## Point defects in crystals that contain bismuth: substitution energy and maximum gap near the Fermi level

For 11 point defects in crystals that contain bismuth I calculated the substitution energy and maximum gap near the Fermi level with PBEsol, using VASP, and collected the results in the table below.

```
crystal       crystal structure                             defect  substitution energy (eV)  max. gap near the Fermi level (eV)
In2Ag3BiO6                 C2/m         Al-doped, cell of 36 atoms                     -3.12                               1.859
BiSbTe3                       –  Cl-doped, sheet, cell of 20 atoms                     -0.39                               0.494
InBi2SbTe6                    –   S-doped, sheet, cell of 20 atoms                     -0.13                               0.370
Pt2Bi2O7                  Fd-3m         Cd-doped, cell of 44 atoms                     -0.05                               0.661
Bi2Sb2Te3Se3                  –   I-doped, sheet, cell of 20 atoms                     -0.01                               0.547
TaBiO4                      P-1         Sb-doped, cell of 24 atoms                      0.27                               2.723
Al8BiAs7                   Pmm2         Ga-doped, cell of 32 atoms                      0.28                               0.476
In2Bi2Sb2Te9                  –  Cd-doped, sheet, cell of 30 atoms                      0.39                               0.345
BiSb3Te6                      –   P-doped, sheet, cell of 30 atoms                      0.86                               0.304
InBiS3                        –  Ge-doped, sheet, cell of 35 atoms                      1.20                               0.631
BiVO4                  I4_1/amd          S-doped, cell of 36 atoms                      3.25                               2.252
```

In this table I can't see any clear relation between substitution energy and maximum gap near the Fermi level. The maximum gap near the Fermi level ranges from 0.304 eV for P-doped BiSb3Te6 up to 2.723 eV for Sb-doped TaBiO4.

For clarity: the defects carry no charge, and the energies assume atoms are exchanged with the pure elements.